Films that contain oxygen: mean nearest-neighbour distance, surface energy and band gap

The table below lists the mean nearest-neighbour distance, surface energy and band gap of 8 films that contain oxygen, calculated with WC in SIESTA 5.4.2.

```
crystal       crystal structure    film  mean nearest-neighbour distance (Å)  surface energy (J/m²)  band gap (eV)
CO2(001)               P4_12_12   7.1 Å                                 1.33                   -0.1            5.1
La4Y2O9(001)               C2/m   8.8 Å                                 2.29                    0.7            4.0
LaNbO4(001)              I4_1/a  11.5 Å                                 1.96                    0.8            3.7
TiO2(100)                rutile   9.3 Å                                 1.85                    0.9            2.4
CuO(101)               P4_2/mmc  10.3 Å                                 1.88                    1.0            0.0
TiWO4(100)                I-4m2   7.7 Å                                 1.89                    1.1            0.0
VO2(001)               P4_2/mnm   5.4 Å                                 1.79                    1.3            0.0
CaO2(010)                  C2/c   7.1 Å                                 1.76                    1.4            2.6
```

As a rule, though not without exceptions, a higher surface energy goes together with a smaller band gap in this table. An exception is CaO2(010): its surface energy (1.4 J/m²) is higher than that of CuO(101) (1.0 J/m²), yet its band gap (2.6 eV) is larger than that of CuO(101) (0.0 eV).